Values of shear modulus and maximum zone-centre phonon frequency without LO shift calculated for crystals that contain indium

The shear modulus and maximum zone-centre phonon frequency without LO shift reported here for 14 crystals that contain indium are calculated values. They were obtained with UPET 0.3.1, using PET-OMAD-S.

| crystal | structure | shear modulus (GPa) | max. phonon at Γ, no LO shift (cm⁻¹) |
|---|---|---|---|
| ScAl2InN4 | P2/m | 140.15 | 668.1 |
| Ba2TaInO6 | P4/mmm | 82.36 | 739.9 |
| Li3In2CoO6 | C2/m | 51.30 | 528.7 |
| ScIn5N6 | Cm | 47.21 | 596.4 |
| NbInC2 | P6_3mc | 40.74 | 804.7 |
| Y3Al2InN6 | P3m1 | 33.84 | 742.2 |
| Ga2InAs3 | P3m1 | 30.52 | 247.7 |
| Al2In4SbP5 | Pm | 29.54 | 416.7 |
| Al2Ga2InSb5 | Cm | 25.19 | 309.8 |
| GaInS3 | Cc | 17.05 | 380.6 |
| Li2Ga2InAs | P3m1 | 15.86 | 240.8 |
| Ca2YInTe5 | P2_1 | 15.66 | 212.1 |
| In7Cu2Ag2Au | P2 | 9.44 | 198.1 |
| GaIn4CuS8 | F-43m | 8.15 | 365.1 |

The highest maximum zone-centre phonon frequency without LO shift in the table is found for NbInC2, at 804.7 cm⁻¹, and the lowest for In7Cu2Ag2Au, at 198.1 cm⁻¹. Where the maximum zone-centre phonon frequency without LO shift is higher, the shear modulus is mostly higher too. This trend is not followed by NbInC2 and ScAl2InN4. For NbInC2, the maximum zone-centre phonon frequency without LO shift is 804.7 cm⁻¹ and the shear modulus is 40.74 GPa, while for ScAl2InN4 they are 668.1 cm⁻¹ and 140.15 GPa. Thus the maximum zone-centre phonon frequency without LO shift of NbInC2 is higher, but its shear modulus is lower. An additional case in which the trend is not obeyed is given by Y3Al2InN6 and Li3In2CoO6. Of the two, the higher maximum zone-centre phonon frequency without LO shift is found for Y3Al2InN6, at 742.2 cm⁻¹ versus 528.7 cm⁻¹, while the shear modulus of Y3Al2InN6 is lower, at 33.84 GPa versus 51.30 GPa. Averaged over the 3 crystals that contain nitrogen, the maximum zone-centre phonon frequency without LO shift is 668.9 cm⁻¹. For the other crystals, the average is 404.0 cm⁻¹. It should be kept in mind that these calculations give no indication of whether all of the crystals can be prepared. Some of them exist only on paper.